Computed formation energies of crystals that contain silver

Here are formation energies for 16 crystals that contain silver. The calculations used r2SCAN and were carried out in GPAW 26.7.0. The mean atomic mass follows directly from the formula of each crystal. Some crystals in this set exist only on paper. Calculations of this kind cannot tell which ones can be made.

```
crystal         structure  mean atomic mass (u)  formation energy (eV/atom)
K2AgP                Cmcm                 54.26                      −0.452
Ag3Pd3Sn2            Pmm2                110.04                      −0.222
Ag2Hg4Pd3            Fmm2                148.60                      −0.108
AgCl          zinc blende                 71.66                      −0.575
Ga2CuAgSe4             P1                 78.34                      −0.491
AlCuAg               I4mm                 66.13                      −0.092
Ag3AsS3               R3c                 70.67                      −0.178
AlAgPbTe4             I-4                121.78                      −0.277
La2Al4Cu3Ag3         Amm2                 75.00                      −0.361
Ag3PS4             Pmn2_1                 60.35                      −0.273
AlCu2Ag2             Immm                 73.96                       0.039
Ag3Sn                Pmmn                110.58                       0.019
AgAuBr2              R-3m                116.16                      −0.227
K2AgAs               Cmcm                 65.25                      −0.504
CsAg2IBrCl           Amm2                 98.48                      −1.056
GaCu2AgSe4          I-42m                 77.57                      −0.343
```

Knowing the mean atomic mass of a crystal here says little about its formation energy. The formation energy ranges from −1.056 eV/atom for CsAg2IBrCl to 0.039 eV/atom for AlCu2Ag2.